The following entries cover 6 crystals of space group C2 that contain nitrogen. Their effective electron mass, effective hole mass and band gap are calculated values, obtained with LDA in CP2K. All structures used here had first been relaxed with PBEsol.

| crystal | electron mass (mₑ) | hole mass (mₑ) | band gap (eV) |
|---|---|---|---|
| YSc2In3N6 | 0.203 | 0.728 | 1.6 |
| Sc2GaInB2N6 | 0.953 | 1.837 | 1.6 |
| YSc2Ga3N6 | 0.461 | 0.435 | 1.3 |
| Y2Sc2GaInN6 | 0.411 | 0.616 | 1.1 |
| YSc2Al3N6 | 0.340 | 0.421 | 0.7 |
| Ga3In2N5 | 0.080 | 0.208 | 0.7 |

The effective hole mass is largest for Sc2GaInB2N6 and smallest for Ga3In2N5, the two values being 1.837 mₑ and 0.208 mₑ. There is a general tendency for the effective hole mass to be larger in crystals with a larger band gap.

Compared with Y2Sc2GaInN6, YSc2Ga3N6 has the larger band gap (1.3 eV against 1.1 eV) and yet the smaller effective hole mass (0.435 mₑ against 0.616 mₑ). For YSc2Al3N6 0.421 mₑ, YSc2Ga3N6 0.435 mₑ, YSc2In3N6 0.728 mₑ, where one element moves down its group, the effective hole mass grows throughout.